Calculated density and effective electron mass for crystals of space group Amm2 that contain oxygen

Below are the density and effective electron mass of 8 crystals of space group Amm2 that contain oxygen. They were calculated with GPAW 26.7.0, using PBE.

| crystal | density (g/cm³) | electron mass (mₑ) |
|---|---|---|
| BaHf2PbO6 | 8.9 | 0.973 |
| BaZr2PbO6 | 6.9 | 0.656 |
| BaTi2PbO6 | 6.7 | 0.931 |
| BaTiO3 | 5.7 | 0.864 |
| WMoO6 | 5.4 | 0.481 |
| SrTiO3 | 4.9 | 0.660 |
| ZrTiGe2O6 | 4.6 | 0.413 |
| GeSiO3 | 4.0 | 0.582 |

Crystals with a larger effective electron mass mostly had a higher density as well. BaTiO3 and BaZr2PbO6 did not follow this tendency. BaTiO3 had the larger effective electron mass of the two (0.864 mₑ against 0.656 mₑ), but its density of 5.7 g/cm³ was lower than the 6.9 g/cm³ of BaZr2PbO6. For BaTi2PbO6 6.7 g/cm³, BaZr2PbO6 6.9 g/cm³, BaHf2PbO6 8.9 g/cm³, in which one element moved down its group, the density went up at every step. PBE usually gives volumes slightly larger than measured, and so densities slightly too low.